## Calculated formation energy and mean nearest-neighbour distance for crystals of two elements

Here we list formation energy and mean nearest-neighbour distance for 8 crystals of two elements. The calculations used PBEsol and were run in VASP. Note on mean atomic mass: it is derived from the formula alone.

| crystal | formation energy (eV/atom) | mean nearest-neighbour distance (Å) | mean atomic mass (u) |
|---|---|---|---|
| Sn3N4 (P6_3) | 0.18 | 2.03 | 58.88 |
| Al2Ni (CdI2 type) | −0.31 | 2.45 | 37.55 |
| Si3Sb4 (Fd-3m) | 0.35 | 2.64 | 81.61 |
| Ge3P4 (P-43m) | 0.02 | 2.36 | 48.83 |
| Si5C7 (P3m1) | 0.40 | 1.78 | 18.71 |
| SiSn (CsCl type) | 0.38 | 2.99 | 73.40 |
| LuSe (zinc blende) | −1.21 | 2.67 | 126.97 |
| PbP (P4/mmm) | 0.58 | 2.85 | 119.09 |

Sorting by mean nearest-neighbour distance roughly sorts by mean atomic mass too. Crystals with a larger mean nearest-neighbour distance mostly have a higher mean atomic mass. One exception is Al2Ni. It has a larger mean nearest-neighbour distance than Sn3N4 (2.45 Å against 2.03 Å), but its mean atomic mass is lower (37.55 u against 58.88 u). SiSn and LuSe are another exception. SiSn has the larger mean nearest-neighbour distance (2.99 Å against 2.67 Å), but its mean atomic mass is lower: 73.40 u against 126.97 u. Among these crystals, the mean nearest-neighbour distance of SiSn is largest, at 2.99 Å. The mean nearest-neighbour distance of Si5C7 is smallest, at 1.78 Å. Si3Sb4 and LuSe have nearly the same mean nearest-neighbour distance (2.64 Å and 2.67 Å). Their mean atomic mass differs clearly: 81.61 u against 126.97 u.